### Crystals of space group Pm-3m and their entropy at 298 K and bulk modulus

Here are 16 crystals of space group Pm-3m. The columns show entropy at 298 K and bulk modulus. These are calculated values. The method is PBEsol, and the program is Quantum ESPRESSO. The atomic mass column needs no calculation. The formula fixes it.

| crystal | entropy at 298 K (J/(K·mol of atoms)) | mean atomic mass (u) | bulk modulus (GPa) |
|---|---|---|---|
| Sr3SnO | 39.01 | 79.51 | 49 |
| Sc3InN4 | 17.93 | 38.21 | 204 |
| ZrIn3N4 | 25.33 | 61.46 | 183 |
| YTi3N4 | 18.38 | 36.07 | 250 |
| Mg3PbSe4 | 39.39 | 74.50 | 60 |
| Rb4Br3Cl | 52.88 | 77.13 | 14 |
| ZrTi3N4 | 16.55 | 36.36 | 286 |
| Sc3InC | 26.22 | 52.34 | 105 |
| Ba3SrCl8 | 39.95 | 65.27 | 36 |
| Ba4SeS3 | 41.05 | 90.56 | 45 |
| Ti3NbC4 | 13.46 | 35.57 | 284 |
| Ca4SeS3 | 29.73 | 41.93 | 59 |
| KNa3Br4 | 46.05 | 53.46 | 20 |
| CdPb3F8 | 34.93 | 73.83 | 84 |
| ZrHf3N4 | 21.31 | 85.34 | 290 |
| HfNb3C4 | 17.46 | 63.16 | 305 |

A higher bulk modulus mostly goes with a lower entropy at 298 K. The link is not strict. An exception is ZrHf3N4 compared with Sc3InN4. Its bulk modulus is higher: 290 GPa versus 204 GPa. Its entropy at 298 K is higher: 21.31 J/(K·mol of atoms) versus 17.93 J/(K·mol of atoms). HfNb3C4 and Ti3NbC4 break the tendency too. HfNb3C4 has the higher bulk modulus, with 305 GPa against 284 GPa. Yet its entropy at 298 K is higher. It is 17.46 J/(K·mol of atoms), against 13.46 J/(K·mol of atoms) for Ti3NbC4. HfNb3C4 has the highest bulk modulus in the table, at 305 GPa. Rb4Br3Cl has the lowest, at 14 GPa.